For 15 point defects in crystals that contain palladium, the table gives the maximum shift of a host atom and outward shift of the neighbours as calculated with r2SCAN in the unnamed code.

```
crystal      crystal structure                                                             defect  max. shift of a host atom (Å)  mean outward shift of neighbours (Å)
CoPdO2                    R-3m                                Co-on-Pd antisite, cell of 28 atoms                           0.07                                  −0.1
BaPd2As2                P4/mmm                                As-on-Pd antisite, cell of 30 atoms                           0.18                                   0.2
TiPd5Si                 P4/mmm                 Ti-on-Pd antisite (12-fold site), cell of 28 atoms                           0.07                                   0.0
Ni3PdSi4                    Pm                  Si-on-Ni antisite (site 3 of 3), cell of 32 atoms                           0.18                                   0.1
NiPd2RuGe2               P-4m2                                       Ge vacancy, cell of 23 atoms                           0.43                                  −0.1
CaNbPd6                 P4/mmm                                       Ca vacancy, cell of 31 atoms                           0.17                                  −0.1
Pd5PtSi3                  Amm2        Pt-on-Si antisite (next to 7 Pd and 2 Pt), cell of 36 atoms                           0.46                                   0.1
CuPd2Sn                   Pmmm  Sn-on-Cu antisite (next to 2 Cu, 6 Pd and 4 Sn), cell of 32 atoms                           0.18                                   0.1
KPd2O3                    R-3m                                        O vacancy, cell of 23 atoms                           0.15                                  −0.1
PdPtGe                      Pm                         Pt vacancy (site 2 of 3), cell of 26 atoms                           0.30                                  −0.1
HfPdBi                    I4mm                                Hf-on-Bi antisite, cell of 27 atoms                           0.23                                  −0.1
MnPd2                     Pnma                  Mn-on-Pd antisite (site 1 of 2), cell of 24 atoms                           0.12                                   0.0
Ni7PdSi4Ge4                 Pm                         Ni vacancy (site 1 of 5), cell of 31 atoms                           0.22                                   0.0
TlPd3                   I4/mmm                         Pd vacancy (site 1 of 3), cell of 31 atoms                           0.09                                   0.0
Pd9Sn2Bi                P4/mmm                  Sn-on-Pd antisite (site 3 of 4), cell of 24 atoms                           0.03                                   0.0
```

Of all crystals listed, the Pt-on-Si antisite in Pd5PtSi3 shows the largest maximum shift of a host atom, at 0.46 Å, while the Sn-on-Pd antisite in Pd9Sn2Bi shows the smallest, at 0.03 Å. Across the table, the maximum shift of a host atom does not follow the outward shift of the neighbours in any clear way. Averaged over the 3 crystals that contain germanium, the maximum shift of a host atom is 0.32 Å, compared with 0.16 Å for the rest.